Results for sulfur-doped crystals: substitution energy, density of states near the Fermi level and distance to the site's neighbours

For 12 sulfur-doped crystals, substitution energy, density of states near the Fermi level and distance to the site's neighbours were calculated with PBEsol in VASP and are tabulated below.

<table>
<tr><th>crystal</th><th>crystal structure</th><th>defect</th><th>substitution energy (eV)</th><th>DOS within 0.4 eV of the Fermi level (states/eV per atom)</th><th>mean distance to neighbours (Å)</th></tr>
<tr><td>LaC2</td><td>I4/mmm</td><td>S-doped, cell of 24 atoms</td><td>−1.000</td><td>0.31</td><td>1.71</td></tr>
<tr><td>MgNi3C</td><td>Pm-3m</td><td>S-doped, cell of 40 atoms</td><td>−0.632</td><td>0.59</td><td>2.09</td></tr>
<tr><td>In3Sb2P</td><td>P3m1</td><td>S-doped, cell of 24 atoms</td><td>−0.428</td><td>0.13</td><td>2.67</td></tr>
<tr><td>Zr2HfTiN2</td><td>Amm2</td><td>S-doped, cell of 24 atoms</td><td>1.259</td><td>0.49</td><td>2.38</td></tr>
<tr><td>B2PN</td><td>P3m1</td><td>S-doped, cell of 48 atoms</td><td>1.259</td><td>0.06</td><td>1.85</td></tr>
<tr><td>TiTa2C3</td><td>P-3m1</td><td>S-doped, cell of 24 atoms</td><td>1.561</td><td>0.33</td><td>2.42</td></tr>
<tr><td>TaNb2CN2</td><td>I4mm</td><td>S-doped, cell of 30 atoms</td><td>1.919</td><td>0.39</td><td>2.49</td></tr>
<tr><td>WN</td><td>WC type</td><td>S-doped, cell of 36 atoms</td><td>2.025</td><td>0.51</td><td>2.32</td></tr>
<tr><td>TiTaCN</td><td>R3m</td><td>S-doped, cell of 28 atoms</td><td>2.421</td><td>0.34</td><td>2.38</td></tr>
<tr><td>TiMoN2</td><td>P-6m2</td><td>S-doped, cell of 36 atoms</td><td>3.025</td><td>0.54</td><td>2.29</td></tr>
<tr><td>Hf3NbN4</td><td>Pm-3m</td><td>S-doped, cell of 32 atoms</td><td>3.466</td><td>0.38</td><td>2.39</td></tr>
<tr><td>MoB2</td><td>P6/mmm</td><td>S-doped, cell of 24 atoms</td><td>3.525</td><td>0.34</td><td>2.01</td></tr>
</table>

No clear link between the substitution energy and the distance to the site's neighbours appears here. Of all entries, S-doped In3Sb2P has the largest distance to the site's neighbours, at 2.67 Å, and S-doped LaC2 the smallest, at 1.71 Å.